# Energy above the bulk, layer spacing and mean nearest-neighbour distance of sheets that contain platinum

The table below lists the energy above the bulk, layer spacing and mean nearest-neighbour distance of 6 sheets that contain platinum, all calculated with SevenNet-l3i5+D3(BJ) in SevenNet.

| crystal | form | energy above the bulk (J/m²) | layer spacing (Å) | mean nearest-neighbour distance (Å) |
|---|---|---|---|---|
| PtO2 | 4 layers | 0.7 | 4.13 | 2.05 |
| PtSnS4 | 2 layers | 0.4 | 5.31 | 2.44 |
| PtSnSe2S2 | 3 layers | 0.5 | 5.52 | 2.49 |
| PtSn2Se2S4 | 2 layers | 0.4 | 5.51 | 2.52 |
| PtSn2Se5S | 2 layers | 0.4 | 5.74 | 2.53 |
| PtSnTeSeS2 | 2 layers | 0.5 | 5.81 | 2.54 |

If you plot the mean nearest-neighbour distance against the layer spacing, most points follow a rising trend, so a larger layer spacing usually means a larger mean nearest-neighbour distance. Not every pair follows the trend. Compare PtSnSe2S2 and PtSn2Se2S4: the layer spacing is 5.52 Å for PtSnSe2S2 and 5.51 Å for PtSn2Se2S4, while the mean nearest-neighbour distance is 2.49 Å and 2.52 Å, so here the mean nearest-neighbour distance is smaller for the crystal whose layer spacing is larger. Of all the crystals here, PtSnTeSeS2 has the largest mean nearest-neighbour distance (2.54 Å), while PtO2 has the smallest (2.05 Å).